For 19 crystals that contain silicon I computed the minimum direct gap, volume per atom and density with PBE+D3 in SIESTA. The table gives the results.

```
crystal      structure  minimum direct gap (eV)  volume per atom (Å³)  density (g/cm³)
Mg2SiO4           Pbam                      4.4                  9.03            3.697
Mg2SiO4         spinel                      4.7                  9.63            3.466
SiC                R3m                      2.9                 10.53            3.160
ZnSiN2          Pna2_1                      3.9                 10.41            4.843
Si2GeO6           C222                      4.4                 14.76            2.810
Si3N4           P6_3/m                      4.3                 10.62            3.133
Mg2SiO4          P-3m1                      4.6                 10.69            3.123
SiO2            P6_222                      5.7                 13.87            2.397
Si3N4            Fd-3m                      3.3                  8.42            3.951
Na2ZnSiO4       C222_1                      3.4                 12.74            3.315
MgSiN2             R3m                      1.5                 11.01            3.031
SiC        zinc blende                      4.5                 10.56            3.154
SiO2            P3_121                      6.1                 12.29            2.706
Mg2SiGeN4           Pc                      3.5                 11.48            3.714
SiO2            P3_221                      6.1                 12.29            2.707
SiS2              Ibam                      2.9                 24.54            2.080
SiO2                C2                      6.3                 17.02            1.954
Mg2SiO4           Pnma                      4.6                 10.62            3.141
SiS2            P2_1/c                      3.0                 23.11            2.208
```

The largest volume per atom I found is that of SiS2 (Ibam) (24.54 Å³). The smallest volume per atom is that of Si3N4 (Fd-3m) (8.42 Å³). Crystals with a larger volume per atom mostly have a lower density.

Na2ZnSiO4 and Mg2SiO4 (P-3m1) go against this. Na2ZnSiO4 has the larger volume per atom of the two (12.74 Å³ against 10.69 Å³), but its density of 3.315 g/cm³ is higher than the 3.123 g/cm³ of Mg2SiO4 (P-3m1). Heavier atoms explain why Na2ZnSiO4 is denser than Mg2SiO4 (P-3m1). Its mean atomic mass of 25.4 u, against 20.1 u, more than makes up for its larger volume per atom. I find a further exception in SiC (zinc blende) and Mg2SiGeN4. For SiC (zinc blende) I get a volume per atom of 10.56 Å³ and a density of 3.154 g/cm³, whereas Mg2SiGeN4, with the larger volume per atom of 11.48 Å³, has a density of 3.714 g/cm³, which is higher. I find Mg2SiGeN4 denser than SiC (zinc blende), although its volume per atom is larger. The explanation is the mean atomic mass, which is 25.7 u for Mg2SiGeN4 and 20.0 u for SiC (zinc blende). ZnSiN2 and SiC (zinc blende) are almost equal in volume per atom, at 10.41 Å³ and 10.56 Å³. Their densities, 4.843 g/cm³ and 3.154 g/cm³, are clearly apart.